### Maximum atomic spin moment and volume per atom for a set of crystals that contain manganese

Values of maximum atomic spin moment and volume per atom for 7 crystals that contain manganese are given below. They were calculated with VASP 6.6.1 at the PBE+U level. The mean atomic mass needs no calculation. It is fixed by the formula.

```
crystal,structure,max. spin moment of an atom (μB),mean atomic mass (u),volume per atom (Å³)
Cs6MnFeO5,Cm,4.4,76.02,27.6
Cs2K4Mn2O5,P4_2/mnm,4.4,47.08,23.2
KBaMnO3,Cmce,3.8,46.56,18.6
MnCrIn2O6,P2_1/c,3.9,43.26,11.4
Mn9Co3O16,P-4m2,4.5,33.12,11.3
Sr2MnSi2O8,P4bm,2.9,31.87,13.8
Li3MnB2O6,P2_1/c,3.9,16.11,9.5
```

Of all crystals listed, Cs6MnFeO5 has the largest volume per atom (27.6 Å³) and Li3MnB2O6 the smallest (9.5 Å³). A higher mean atomic mass tends to go with a larger volume per atom. This is a tendency, not a strict rule. The tendency does not hold for MnCrIn2O6 and Sr2MnSi2O8. Here MnCrIn2O6 has the higher mean atomic mass, 43.26 u against 31.87 u, but a smaller volume per atom, 11.4 Å³ against 13.8 Å³.